## Results for films with (110) faces: ionisation energy, electron affinity and band gap

The table lists the ionisation energy, electron affinity and band gap of 6 films with (110) faces, calculated with PBEsol+D3(BJ) in PySCF 2.15.1. The crystal structures used here had been relaxed beforehand with PBEsol.

```json
[
  {"crystal": "GeS2(110)", "crystal structure": "I-42d", "film": "7.9 Å", "ionisation energy (eV)": 6.30, "electron affinity (eV)": 4.425, "band gap (eV)": 1.87},
  {"crystal": "AlP(110)", "crystal structure": "zinc blende", "film": "9.7 Å", "ionisation energy (eV)": 5.93, "electron affinity (eV)": 5.016, "band gap (eV)": 0.91},
  {"crystal": "InAgS2(110)", "crystal structure": "I-42d", "film": "6.2 Å", "ionisation energy (eV)": 5.90, "electron affinity (eV)": 4.414, "band gap (eV)": 1.49},
  {"crystal": "CdSe(110)", "crystal structure": "zinc blende", "film": "17.2 Å", "ionisation energy (eV)": 5.66, "electron affinity (eV)": 4.708, "band gap (eV)": 0.95},
  {"crystal": "InP(110)", "crystal structure": "zinc blende", "film": "4.2 Å", "ionisation energy (eV)": 5.43, "electron affinity (eV)": 3.716, "band gap (eV)": 1.71},
  {"crystal": "CsCl(110)", "crystal structure": "rock salt", "film": "12.2 Å", "ionisation energy (eV)": 5.37, "electron affinity (eV)": 1.224, "band gap (eV)": 4.14}
]
```

For most crystals in the table, a higher ionisation energy is accompanied by a larger electron affinity. One deviation is found for GeS2(110) and AlP(110). The ionisation energy is 6.30 eV for GeS2(110) and 5.93 eV for AlP(110), while the electron affinity is 4.425 eV and 5.016 eV, so the electron affinity of GeS2(110) is smaller despite its higher ionisation energy. Of all entries, GeS2(110) has the highest ionisation energy, at 6.30 eV, and CsCl(110) the lowest, at 5.37 eV.